# Calculated density of states near the Fermi level and work function across films that contain germanium

The table below collects the calculated density of states near the Fermi level and work function of 16 films that contain germanium, obtained with LDA in SIESTA. The crystal structures had been relaxed with PBE before these calculations.

| crystal | crystal structure | film | DOS within 0.2 eV of the Fermi level (states/eV per atom) | work function (eV) |
|---|---|---|---|---|
| Ti2SiGe(010) | C2/m | 5.5 Å | 1.033 | 4.1 |
| CoNi2PdSi6Ge2(11-20) | – | 8 Å, Pd at the surface | 0.253 | 4.8 |
| NiPd2IrGe2(001) | P-4m2 | 6.4 Å | 0.705 | 4.9 |
| YNi2Ge2(100) | I4/mmm | 8.1 Å | 0.675 | 4.3 |
| PtW2Si2Ge(010) | – | 8 Å, Pt at the surface | 0.682 | 4.9 |
| Si2Ge2SnC(010) | Cm | 5.5 Å | 0.353 | 4.6 |
| CoPdSiGe(110) | P4mm | 9.3 Å | 0.654 | 4.9 |
| NiRuGe2(100) | P2_1 | 14.3 Å | 0.474 | 4.6 |
| Hf3CoPd2Ge3(010) | Amm2 | 5.9 Å | 0.755 | 3.7 |
| CoNiSiGe(001) | P2_1 | 13.8 Å | 0.495 | 4.6 |
| NiGe(001) | Pnma | 8.8 Å | 0.523 | 4.6 |
| SiGe2Pb(11-20) | P3m1 | 10.6 Å | 0.341 | 4.3 |
| Si2Ge3Pb(100) | I-4m2 | 8.2 Å | 0.372 | 4.7 |
| NiPd2RuGe2(001) | P-4m2 | 19.5 Å | 0.922 | 4.8 |
| SiGeC(010) | C2/m | 5.1 Å | 0.421 | 4.7 |
| CoNiSi3Ge(11-20) | – | 8 Å, Co at the surface | 0.448 | 5.0 |

Between CoNi2PdSi6Ge2(11-20) and Ti2SiGe(010) lies the full spread in density of states near the Fermi level, from 0.253 states/eV per atom to 1.033 states/eV per atom. Within this set, knowing the work function gives no clear indication of the density of states near the Fermi level.